Crystals of space group R-3m: effective electron mass, band gap, formation energy and density

This table contains 14 crystals of space group R-3m. Their effective electron mass, band gap, formation energy and density were computed with PBE in CP2K 2026.2.

```
crystal     electron mass (mₑ)  band gap (eV)  formation energy (eV/atom)  density (g/cm³)
LiAsSe2                   0.16           0.79                      -0.543             4.73
Y2ScAlN4                  0.26           0.30                      -1.558             5.12
Li6AgBiO6                 0.31           0.55                      -1.446             4.88
Li6BiSb                   0.33           0.47                      -0.600             4.19
Li4PCl                    0.33           0.76                      -1.001             1.39
Rb2Al2SO3                 0.37           3.08                      -2.202             3.10
LiBiO2                    0.37           1.14                      -1.284             7.34
Ti5SiN8                   0.37           0.34                      -1.237             4.23
Y2ScInN4                  0.40           0.84                      -1.290             6.03
CsNaCl2                   0.41           4.50                      -1.891             2.84
Li5BrCl4                  0.44           4.96                      -1.832             2.37
KYF4                      0.57           7.12                      -3.702             3.41
NaYF4                     0.57           6.75                      -3.651             3.59
Li4PdPtF12                2.85           1.65                      -1.914             3.51
```

The largest effective electron mass in the table is found for Li4PdPtF12 (2.85 mₑ), the smallest for LiAsSe2 (0.16 mₑ). Crystals with a larger effective electron mass tend to have a larger band gap as well. An exception is formed by Ti5SiN8 and LiAsSe2: Ti5SiN8 has the larger effective electron mass (0.37 mₑ against 0.16 mₑ), yet its band gap is smaller (0.34 eV against 0.79 eV). A similar exception is presented by Li4PdPtF12 in comparison with Li5BrCl4. Although a larger effective electron mass is computed for Li4PdPtF12 (2.85 mₑ, against 0.44 mₑ for Li5BrCl4), a band gap of 1.65 eV is obtained, which is smaller than the value of 4.96 eV for Li5BrCl4. For the 3 crystals that contain fluorine, the mean effective electron mass amounts to 1.33 mₑ. For all others it is 0.34 mₑ.